Mean nearest-neighbour distance, minimum optical phonon frequency and maximum zone-centre phonon frequency without LO shift of crystals of space group Immm, a worked exercise

We begin with a table of 18 crystals of space group Immm, giving the mean nearest-neighbour distance, minimum optical phonon frequency and maximum zone-centre phonon frequency without LO shift of each as calculated with PET-OMat-S in the program UPET 0.3.1.

| crystal | mean nearest-neighbour distance (Å) | min. optical phonon at Γ (cm⁻¹) | max. phonon at Γ, no LO shift (cm⁻¹) |
|---|---|---|---|
| Mg3NiC4 | 1.8203 | 151.3 | 1407.8 |
| TaFe2B4 | 1.9421 | 174.7 | 810.2 |
| HfV3O8 | 1.9450 | 76.2 | 786.1 |
| HfTi4N5 | 2.1315 | 129.6 | 584.2 |
| HfTi2N3 | 2.1419 | 145.7 | 568.5 |
| TiNb2C3 | 2.2090 | 168.2 | 617.8 |
| BaY2PtO5 | 2.2322 | -258.7 | 816.2 |
| BaY2PdO5 | 2.2337 | -203.7 | 803.1 |
| Hf3CN2 | 2.2762 | 128.3 | 602.7 |
| Fe2Ni3 | 2.4886 | 116.0 | 270.1 |
| Al6Co | 2.6495 | 83.5 | 399.7 |
| NiCuAg2Sn2 | 2.6917 | 59.8 | 181.9 |
| ZnPb2S3 | 2.6999 | -126.2 | 231.9 |
| Ca2Hf2SnCl5 | 2.7218 | 44.8 | 225.8 |
| Pt4Ru | 2.7337 | 74.2 | 179.6 |
| AlIn5As6 | 2.8847 | -91.9 | 253.2 |
| K4AgCl5 | 3.0301 | -65.8 | 180.5 |
| Sr3As2 | 3.1211 | 72.0 | 151.9 |

The mean nearest-neighbour distance and the maximum zone-centre phonon frequency without LO shift broadly move in opposite directions: the crystals with a larger mean nearest-neighbour distance are, for the most part, those with a lower maximum zone-centre phonon frequency without LO shift. Compare BaY2PdO5 with HfTi4N5: BaY2PdO5 has the larger mean nearest-neighbour distance, 2.2337 Å as against 2.1315 Å, and yet its maximum zone-centre phonon frequency without LO shift (803.1 cm⁻¹) is higher than that of HfTi4N5 (584.2 cm⁻¹).

Comparing BaY2PtO5 with HfV3O8 gives another exception. Although BaY2PtO5 has the larger mean nearest-neighbour distance, at 2.2322 Å against 1.9450 Å, its maximum zone-centre phonon frequency without LO shift of 816.2 cm⁻¹ is higher than the 786.1 cm⁻¹ found for HfV3O8. Looking down the mean nearest-neighbour distance column, the values run from 1.8203 Å for Mg3NiC4 up to 3.1211 Å for Sr3As2. Where a phonon frequency is listed as negative, it is in fact imaginary. Such a mode indicates that this form of the structure is unstable.